**Fermi velocity, net spin moment per atom and density in a set of crystals of space group P3m1 that contain platinum**

Below are Fermi velocity, net spin moment per atom and density for 6 crystals of space group P3m1 that contain platinum. They come from calculations with PBE, carried out in GPAW.

| crystal | mean Fermi velocity (×10⁵ m/s) | net moment per atom (μB) | density (g/cm³) |
|---|---|---|---|
| CoPtAsI | 2.51 | 0.082 | 9.6 |
| NiCu2Pt | 3.20 | 0.142 | 12.2 |
| NiAg2Pt | 3.16 | 0.208 | 12.5 |
| AlCoPt | 2.89 | 0.245 | 11.4 |
| CoPdPt | 3.69 | 0.869 | 14.0 |
| Fe2NiPt | 2.91 | 1.614 | 11.7 |

In most pairs of crystals, the one with the higher density also has the higher Fermi velocity. Compare NiAg2Pt and NiCu2Pt: density 12.5 g/cm³ and 12.2 g/cm³, Fermi velocity 3.16 ×10⁵ m/s and 3.20 ×10⁵ m/s. Here the crystal with the higher density has the lower Fermi velocity, against the trend. The highest Fermi velocity in the table belongs to CoPdPt (3.69 ×10⁵ m/s), the lowest to CoPtAsI (2.51 ×10⁵ m/s).